Elastic constant C13, volume per atom and bulk modulus for a set of crystals that contain hafnium

Below are 9 crystals that contain hafnium with their elastic constant C13, volume per atom and bulk modulus. The values come from calculations with PBEsol, run in VASP.

<table>
<tr><th>crystal</th><th>C13 (GPa)</th><th>volume per atom (Å³)</th><th>bulk modulus (GPa)</th></tr>
<tr><td>HfGeO3 (R3m)</td><td>86.1</td><td>13.8</td><td>129.08</td></tr>
<tr><td>HfTaGe2 (P4/mmm)</td><td>40.2</td><td>18.3</td><td>145.72</td></tr>
<tr><td>ZrHfPb2O6 (R3m)</td><td>88.3</td><td>14.3</td><td>138.19</td></tr>
<tr><td>HfNiRuSi2 (I-4m2)</td><td>143.7</td><td>14.1</td><td>203.97</td></tr>
<tr><td>HfTi2C2N (I4mm)</td><td>115.0</td><td>10.6</td><td>266.82</td></tr>
<tr><td>ZrHf2C3 (P-3m1)</td><td>137.6</td><td>12.4</td><td>248.29</td></tr>
<tr><td>BaHf2SnO6 (P4/mmm)</td><td>89.4</td><td>14.0</td><td>177.33</td></tr>
<tr><td>ZrHfC2 (P-6m2)</td><td>178.1</td><td>12.4</td><td>243.28</td></tr>
<tr><td>Mg2HfSnO6 (R3)</td><td>104.3</td><td>11.4</td><td>169.71</td></tr>
</table>

Crystals with a higher bulk modulus mostly have a higher elastic constant C13. The tendency does not hold for HfTi2C2N and HfNiRuSi2. The bulk modulus of HfTi2C2N is higher (266.82 GPa, against 203.97 GPa for HfNiRuSi2). Its elastic constant C13 is lower (115.0 GPa, against 143.7 GPa).